### Crystals that contain sulfur with their computed maximum zone-centre phonon frequency without LO shift and minimum direct gap

Listed are 7 crystals that contain sulfur together with their maximum zone-centre phonon frequency without LO shift and minimum direct gap. The numbers come from calculations with r2SCAN, run in GPAW 26.7.0.

\begin{tabular}{lrrr}
\hline
crystal & structure & max. phonon at Γ, no LO shift (cm⁻¹) & minimum direct gap (eV) \\
\hline
KAg2PS4 & I-42m & 523 & 2.02 \\
ZnHgTeS & R3m & 294 & 0.19 \\
AlInCu2SeS3 & P1 & 422 & 1.02 \\
Zn2TeS & P6\_3mc & 329 & 0.80 \\
ZnGeCS & Pmm2 & 724 & 1.11 \\
ZnAg2SiS4 & I-4 & 494 & 2.24 \\
ZnHgSeS & R3m & 271 & 0.27 \\
\hline
\end{tabular}

There is a general tendency for a larger minimum direct gap to go with a higher maximum zone-centre phonon frequency without LO shift. Do not expect it to hold for every pair. The trend does not hold for ZnAg2SiS4 compared with ZnGeCS. Although ZnAg2SiS4 has the larger minimum direct gap, 2.24 eV against 1.11 eV, its maximum zone-centre phonon frequency without LO shift of 494 cm⁻¹ is lower than the 724 cm⁻¹ of ZnGeCS. Of all entries, ZnGeCS has the highest maximum zone-centre phonon frequency without LO shift (724 cm⁻¹) and ZnHgSeS has the lowest maximum zone-centre phonon frequency without LO shift (271 cm⁻¹).